Transverse speed of sound, volume per atom and elastic constant C44 for a set of crystals of space group P3m1

The values of transverse speed of sound, volume per atom and elastic constant C44 below were calculated, not measured. They cover 6 crystals of space group P3m1 and were obtained with LDA in VASP 6.6.1.

| crystal | transverse speed of sound (km/s) | volume per atom (Å³) | C44 (GPa) |
|---|---|---|---|
| Hg6TeSe3S2 | 1.331 | 27.89 | 12.2 |
| Ga3SbAs2 | 2.610 | 24.00 | 34.9 |
| Al5Ni2Cu2Pt | 3.138 | 13.73 | 68.6 |
| Al2AsP | 3.680 | 21.29 | 34.1 |
| B6Sb5P | 3.982 | 16.59 | 84.6 |
| Sc2Al3GaN6 | 5.890 | 9.25 | 145.6 |

As a tendency, a higher elastic constant C44 goes with a smaller volume per atom. The tendency does not hold for Ga3SbAs2 and Al2AsP. Ga3SbAs2 has a higher elastic constant C44 (34.9 GPa vs. 34.1 GPa). Its volume per atom is nonetheless larger (24.00 Å³ vs. 21.29 Å³).

Hg6TeSe3S2 has the largest volume per atom in the table, at 27.89 Å³. Sc2Al3GaN6 has the smallest, at 9.25 Å³. The mean volume per atom is 14.76 Å³ among the 3 crystals that contain aluminium. It is 22.83 Å³ among the others.

Volumes from LDA tend to be slightly smaller than measured ones. So the densities come out slightly too high.